Lattice parameter a and net spin moment per atom of crystals of space group P-31m

VASP was used with PBE+D3(BJ) to calculate lattice parameter a and net spin moment per atom. The calculations cover 6 crystals of space group P-31m. The table below gives the results.

```json
[
  {"crystal": "TiVCl6", "a (Å)": 6.138, "net moment per atom (μB)": 0.25},
  {"crystal": "TiCl3", "a (Å)": 5.941, "net moment per atom (μB)": 0.25},
  {"crystal": "RhRuBr6", "a (Å)": 6.390, "net moment per atom (μB)": 0.12},
  {"crystal": "CoRuBr6", "a (Å)": 6.371, "net moment per atom (μB)": 0.12},
  {"crystal": "TiVI6", "a (Å)": 6.966, "net moment per atom (μB)": 0.32},
  {"crystal": "RuSbBr6", "a (Å)": 6.487, "net moment per atom (μB)": 0.12}
]
```

The net spin moment per atom does not follow the lattice parameter a in any clear way here. Of all crystals in the table, TiVI6 has the largest lattice parameter a, with 6.966 Å. TiCl3 has the smallest, with 5.941 Å.